### Computed surface energy and ionisation energy of films with (001) faces

The following table covers 16 films with (001) faces and gives their surface energy and ionisation energy as calculated with PBEsol in VASP 6.6.1.

```
crystal,crystal structure,film,surface energy (J/m²),ionisation energy (eV)
Ta2CoO6(001),P4_2/mnm,4.5 Å,2.9,8.09
SnO2(001),P4_2/mnm,8.0 Å,2.1,6.46
ScAlN2(001),I4_1/amd,8.4 Å,1.6,3.84
BeInN(001),Cmce,5.0 Å,1.5,4.31
Ir2SbAsS2(001),P2_1,17.7 Å,1.4,5.00
CaTiO3(001),Pnma,10.7 Å,1.0,6.19
ScInO3(001),C2/m,13.1 Å,0.8,6.49
La2SO6(001),C2/c,15.9 Å,0.8,4.90
HfTiO4(001),C2/m,12.9 Å,0.6,6.76
SrF2(001),Pnma,14.8 Å,0.6,7.23
Cs2O(001),Pnnm,6.3 Å,0.3,1.68
PbS(001),rock salt,11.7 Å,0.2,4.42
NaBr(001),rock salt,11.9 Å,0.1,6.39
Rb2CaH4(001),I4/mmm,7.3 Å,0.1,3.94
WPbS4(001),I4_1/a,15.5 Å,0.1,6.05
CO2(001),P4_12_12,4.2 Å,-0.4,9.22
```

CO2(001) tops the table in ionisation energy with 9.22 eV. Cs2O(001) sits at the bottom with 1.68 eV. These results do not tie the ionisation energy to the surface energy in any consistent way.